Exercise: Drude plasma energy, Fermi velocity and mean nearest-neighbour distance across crystals of space group I4_1/amd

Consider 10 crystals of space group I4_1/amd. For each of them, Drude plasma energy, Fermi velocity and mean nearest-neighbour distance were calculated with r2SCAN, using the unnamed plane-wave code, and the results are collected in the table.

| crystal | Drude plasma energy (eV) | mean Fermi velocity (×10⁵ m/s) | mean nearest-neighbour distance (Å) |
|---|---|---|---|
| Al | 12.7 | 14.6 | 2.7136 |
| Si | 10.6 | 13.3 | 2.4965 |
| Sn | 9.1 | 13.4 | 3.0437 |
| AlAg | 8.1 | 10.3 | 2.8297 |
| PtRh | 8.0 | 3.9 | 2.7356 |
| AlPt | 6.1 | 10.5 | 2.6120 |
| NbAl | 4.5 | 4.7 | 2.7791 |
| CuPt | 4.4 | 3.0 | 2.6681 |
| AgPt | 4.2 | 3.4 | 2.8129 |
| TiAl | 2.9 | 3.4 | 2.7167 |

As a rule, though not without exceptions, a higher Drude plasma energy goes together with a higher Fermi velocity in this table. CuPt runs against this trend. Its Drude plasma energy is higher than that of TiAl (4.4 eV against 2.9 eV), yet its Fermi velocity is lower (3.0 ×10⁵ m/s against 3.4 ×10⁵ m/s). Both AlAg and PtRh have close values of Drude plasma energy (8.1 eV and 8.0 eV), yet AlAg has a Fermi velocity of 10.3 ×10⁵ m/s and PtRh one of 3.9 ×10⁵ m/s. Of all entries, Al shows the highest Drude plasma energy (12.7 eV), while TiAl shows the lowest (2.9 eV).